### Results for crystals that contain oxygen: minimum optical phonon frequency and volume per atom

We report the calculated minimum optical phonon frequency and volume per atom of 9 crystals that contain oxygen. All values come from PET-OMAD-S+D3(BJ) runs in UPET 0.3.1.

```
crystal           structure  min. optical phonon at Γ (cm⁻¹)  volume per atom (Å³)
LuTaO4                P-4m2                            -62.9                  10.8
WSiO5                  I4mm                           -194.5                  14.6
HfWO5                  I4mm                           -175.2                  19.0
YAlO3                  P3m1                            146.4                  11.4
TiO2               P4_2/mnm                             54.8                  10.2
LiCuO2                 C2/m                            178.1                   8.8
WSnO5                    Pm                            -90.2                  13.3
SrHfO3     cubic perovskite                            -45.5                  13.5
Si2GePbO8                Pm                            120.8                   9.5
```

Crystals with a higher minimum optical phonon frequency tend to have a smaller volume per atom. YAlO3 departs from this trend: its minimum optical phonon frequency of 146.4 cm⁻¹ exceeds the 54.8 cm⁻¹ of TiO2, yet its volume per atom of 11.4 Å³ is larger than the 10.2 Å³ of TiO2. A mean volume per atom of 15.6 Å³ is found for the 3 crystals that contain tungsten, against 10.7 Å³ for all others. The volume per atom spans from 8.8 Å³ for LiCuO2 to 19.0 Å³ for HfWO5.

Any negative phonon frequency in the table corresponds to an imaginary mode and marks the structure as unstable in this form.